Mean nearest-neighbour distance and density calculated for crystals of space group I4/mmm that contain silicon

Using MACE 0.3.16, the mean nearest-neighbour distance and density of the 14 crystals of space group I4/mmm that contain silicon collected in this table were computed with MACE-MPA-0. Mean atomic masses were obtained from the formulas and are not outputs of the calculations.

| crystal | mean nearest-neighbour distance (Å) | density (g/cm³) | mean atomic mass (u) |
|---|---|---|---|
| Mg2SiO4 | 1.82 | 3.54 | 20.10 |
| Li2La2Si3O10 | 1.86 | 4.90 | 31.53 |
| Ca2SiO4 | 1.96 | 3.74 | 24.61 |
| Sr2SiO4 | 2.06 | 5.12 | 38.19 |
| Co2NiSi6 | 2.32 | 4.87 | 38.34 |
| Co2Ni3Si10 | 2.33 | 4.82 | 38.32 |
| CoNi4Si10 | 2.34 | 4.77 | 38.30 |
| Ni2IrSi6 | 2.38 | 6.23 | 53.12 |
| ScCo2Si2 | 2.38 | 5.32 | 43.80 |
| TmCo2Si2 | 2.41 | 7.91 | 68.59 |
| CeNi2Si2 | 2.49 | 6.67 | 62.74 |
| CaCu2Si2 | 2.54 | 4.48 | 44.67 |
| LaIr2Si2 | 2.59 | 10.83 | 115.90 |
| LaScSi | 2.99 | 4.69 | 70.65 |

Moving to entries with a larger mean nearest-neighbour distance, one usually finds that the mean atomic mass is higher as well. An exception is CoNi4Si10: its mean nearest-neighbour distance (2.34 Å) is larger than that of Co2NiSi6 (2.32 Å), yet its mean atomic mass, 38.30 u, is lower than that of Co2NiSi6 (38.34 u).

The series Mg2SiO4 1.82 Å, Ca2SiO4 1.96 Å, Sr2SiO4 2.06 Å shows a steady rise of the mean nearest-neighbour distance as one element is exchanged for those below it in its group. Of all entries, Mg2SiO4 has the smallest mean nearest-neighbour distance at 1.82 Å, whereas LaScSi reaches 2.99 Å, the largest mean nearest-neighbour distance listed.